Crystals of space group R3m: formation energy, density and volume per atom

The table below lists the formation energy, density and volume per atom of 10 crystals of space group R3m, calculated with optB88-vdW in VASP. The mean atomic mass column does not come from the calculations but from the chemical formula.

| crystal | formation energy (eV/atom) | density (g/cm³) | volume per atom (Å³) | mean atomic mass (u) |
|---|---|---|---|---|
| GeSb2Te4 | -0.122 | 6.11 | 32.096 | 118.1 |
| In2TeSe | -0.393 | 5.40 | 33.565 | 109.1 |
| ZnBiAsSe | -0.240 | 5.94 | 29.942 | 107.1 |
| ZnTlAsSe | -0.196 | 6.31 | 27.875 | 105.9 |
| Ga2TeSe | -0.440 | 5.07 | 28.323 | 86.5 |
| Al2TeSe | -0.604 | 3.78 | 28.602 | 65.1 |
| AlCuSe2 | -0.598 | 4.59 | 22.484 | 62.1 |
| Ti7TaC4 | -0.709 | 5.83 | 13.398 | 47.0 |
| Ti7NbC4 | -0.700 | 4.91 | 13.426 | 39.7 |
| Ti7VC4 | -0.687 | 4.61 | 13.025 | 36.2 |

The lowest formation energy belongs to Ti7TaC4, at -0.709 eV/atom. The highest belongs to GeSb2Te4, at -0.122 eV/atom. On the whole, the mean atomic mass tends to be higher where the formation energy is higher. This does not hold for ZnTlAsSe and In2TeSe. Although ZnTlAsSe has a higher formation energy, -0.196 eV/atom against -0.393 eV/atom, its mean atomic mass of 105.9 u is lower than the 109.1 u of In2TeSe. Taking the 3 crystals that contain titanium on their own, their formation energy averages -0.699 eV/atom, against -0.370 eV/atom for the rest.